Calculated values: net spin moment per atom, density of states near the Fermi level and mean nearest-neighbour distance of crystals of space group Pmm2

For 7 crystals of space group Pmm2, the table gives the net spin moment per atom, density of states near the Fermi level and mean nearest-neighbour distance as calculated with PBE in SIESTA.

| crystal | net moment per atom (μB) | DOS within 0.2 eV of the Fermi level (states/eV per atom) | mean nearest-neighbour distance (Å) |
|---|---|---|---|
| Co3Ir | 1.322 | 1.07 | 2.5312 |
| MnCoNiPd | 1.600 | 0.73 | 2.4985 |
| FeCoPd | 1.677 | 0.70 | 2.5164 |
| TiAlSb2O6 | 0.058 | 0.24 | 1.9384 |
| Co5CuSn2 | 0.764 | 1.46 | 2.5402 |
| CoNiCu2 | 0.512 | 1.03 | 2.4885 |
| Fe2Ni3Pt3 | 1.199 | 0.75 | 2.5353 |

- Where the mean nearest-neighbour distance is larger, the density of states near the Fermi level is mostly higher as well.
- One exception is FeCoPd, whose mean nearest-neighbour distance (2.5164 Å) is larger than that of CoNiCu2 (2.4885 Å) while its density of states near the Fermi level (0.70 states/eV per atom) is lower than that of CoNiCu2 (1.03 states/eV per atom).
- Of all entries, Co5CuSn2 has the highest density of states near the Fermi level and TiAlSb2O6 the lowest density of states near the Fermi level, with 1.46 states/eV per atom and 0.24 states/eV per atom.